### Results for crystals of three elements: elastic constant C44, volume per atom and band gap

The table lists the elastic constant C44, volume per atom and band gap of 13 crystals of three elements, all calculated with PBE+D3(BJ) in CP2K.

```
crystal          structure  C44 (GPa)  volume per atom (Å³)  band gap (eV)
Mg4ZnO5               I4/m     130.71                  9.70            3.0
In3As2N              I-4m2      32.20                 23.90            0.0
LaInTe3               P3m1      10.08                 37.51            0.6
CsPbI3    cubic perovskite       4.23                 50.94            1.1
CsPbCl3   cubic perovskite       5.40                 36.39            2.0
Ca2LiIn            Heusler      32.90                 27.59            0.0
AgAsS2                R-3m      25.30                 18.49            0.2
K2BaS2               P-3m1      17.14                 32.50            2.7
Cd2SbCl                R3m       4.81                 33.20            0.0
SrSnO3    cubic perovskite      84.92                 13.91            0.7
AlInSe3           P6_3/mmc      32.37                 24.35            0.0
MgAl2As2              R-3m      29.29                 21.29            0.0
AlInBi2               P3m1      14.50                 35.23            0.0
```

At the top of the elastic constant C44 range stands Mg4ZnO5 with 130.71 GPa. At the bottom stands CsPbI3 with 4.23 GPa. The elastic constant C44 and the volume per atom tend to move in opposite directions. Where the elastic constant C44 is higher, the volume per atom is mostly smaller. Compare Ca2LiIn and AgAsS2: the elastic constant C44 is 32.90 GPa for Ca2LiIn and 25.30 GPa for AgAsS2, while the volume per atom is 27.59 Å³ and 18.49 Å³. Against the tendency, the volume per atom of Ca2LiIn is larger.